Calculated electronic permittivities for crystals of three elements

I ran PBEsol calculations in Quantum ESPRESSO for 12 crystals of three elements, and the table collects their electronic permittivities. I took the mean atomic mass straight from the formula, not from the calculations.

```
crystal                mean atomic mass (u)  electronic relative permittivity
TiPtSn (half-Heusler)                120.55                            19.914
TiGeO3 (R-3)                          33.70                             6.052
NaNbO3 (P4mm)                         32.78                             5.426
Li2PtH6 (Fm-3m)                       23.89                             4.441
Li4HI3 (Pm-3m)                        51.18                             4.301
RbScO2 (R-3m)                         40.61                             4.082
Cs2PbO3 (Cmc2_1)                      86.84                             4.076
Hg3PbF8 (Pm-3m)                       80.08                             4.067
KAgO2 (Cmcm)                          44.74                             4.045
CsTlF2 (P4/mmm)                       93.82                             3.260
CsRbCl2 (P4/mmm)                      72.32                             2.444
CsLi3F4 (Pm-3m)                       28.72                             2.202
```

Electronic permittivity does not follow mean atomic mass in any obvious way in these data. The highest electronic permittivity in the table belongs to TiPtSn (19.914), the lowest to CsLi3F4 (2.202).